# A computational survey of formation energy, mean nearest-neighbour distance and density in crystals of space group Pmc2_1

Calculated values of the formation energy, mean nearest-neighbour distance and density are presented for 9 crystals of space group Pmc2_1. The calculations were carried out with UPET at the PET-MAD-S 1.6 level.

| crystal | formation energy (eV/atom) | mean nearest-neighbour distance (Å) | density (g/cm³) |
|---|---|---|---|
| Si2GeC | 0.1791 | 2.0318 | 3.9 |
| In2PN | −0.1503 | 2.2745 | 5.7 |
| ZrSiC2 | −0.2191 | 1.9578 | 4.6 |
| Ga2PN | −0.4129 | 2.0740 | 5.0 |
| Mo2AsP | −0.4243 | 2.4609 | 8.0 |
| HfTi3Si4 | −0.7994 | 2.4875 | 5.9 |
| HfTiSi2 | −0.8040 | 2.5154 | 7.4 |
| Al2PN | −0.9614 | 2.0314 | 2.8 |
| ScGaN2 | −1.2672 | 1.9818 | 4.6 |

Of the crystals considered, HfTiSi2 has the largest mean nearest-neighbour distance, at 2.5154 Å, whereas ZrSiC2 has the smallest, at 1.9578 Å. In broad terms, the density tends to be higher where the mean nearest-neighbour distance is larger. Comparing Al2PN with ZrSiC2 illustrates a departure from the trend. With a mean nearest-neighbour distance of 2.0314 Å against 1.9578 Å, Al2PN might be expected to follow the pattern, yet its density of 2.8 g/cm³ is lower than the 4.6 g/cm³ found for ZrSiC2. The mean nearest-neighbour distance grows consistently through Al2PN 2.0314 Å, Ga2PN 2.0740 Å, In2PN 2.2745 Å, a sequence in which only one element changes, down a single group.